This table holds calculated values, not measured ones: the minimum direct gaps of 13 crystals of two elements, obtained with G0W0@LDA in ABINIT. For the structures themselves I relied on a prior relaxation with rev-vdW-DF2. I did not calculate the mean atomic mass. It comes directly from the chemical formula.

```
crystal,minimum direct gap (eV),mean atomic mass (u)
BN (zinc blende),10.906,12
BN (wurtzite),10.249,12
BN (P-6m2),5.908,12
BN (P6_3/mmc),4.959,12
GaN (P6_3/mmc),2.980,42
GeO (Pmn2_1),2.848,44
WSe2 (P6_3/mmc),1.956,114
ZrSe2 (CdI2 type),1.530,83
MoTe2 (P6_3/mmc),1.333,117
SnSe2 (CdI2 type),1.239,92
PbTe (rock salt),1.006,167
GeS (R3m),0.468,52
GeTe (rock salt),0.397,100
```

As a tendency, the mean atomic mass falls as the minimum direct gap rises in this table. Compare WSe2 with GeS. Although WSe2 has the larger minimum direct gap, 1.956 eV against 0.468 eV, its mean atomic mass of 114 u is higher than that of GeS, 52 u.